# A data brief on crystals that contain oxygen: mean nearest-neighbour distance and band gap

Listed here are 9 crystals that contain oxygen together with their mean nearest-neighbour distance and band gap. The values come from r2SCAN calculations run in VASP. The mean atomic mass in the table follows from the chemical formula alone.

```
crystal    structure  mean nearest-neighbour distance (Å)  mean atomic mass (u)  band gap (eV)
GeO        rock salt                                 2.36                  44.3            0.0
SrMgZrVO6      F-43m                                 2.09                  35.0            0.0
Sr2TiFeO6      Fm-3m                                 2.06                  37.5            0.0
Au2O           Pn-3m                                 2.05                 136.6            0.2
Hf2TiNbO8       Cmm2                                 2.02                  52.1            0.0
SrHfGa2O6        R32                                 2.00                  50.2            4.0
ZrTiO4          Pmmn                                 1.99                  33.8            2.7
ScTa2InO8         P2                                 1.96                  54.1            4.2
AlPO4         P3_121                                 1.56                  20.3            6.6
```

On the whole, the band gap and the mean nearest-neighbour distance move in opposite directions: a larger band gap mostly goes with a smaller mean nearest-neighbour distance. One exception is Au2O. Its band gap of 0.2 eV is larger than the 0.0 eV of Hf2TiNbO8, but its mean nearest-neighbour distance, 2.05 Å, is larger than that of Hf2TiNbO8, 2.02 Å.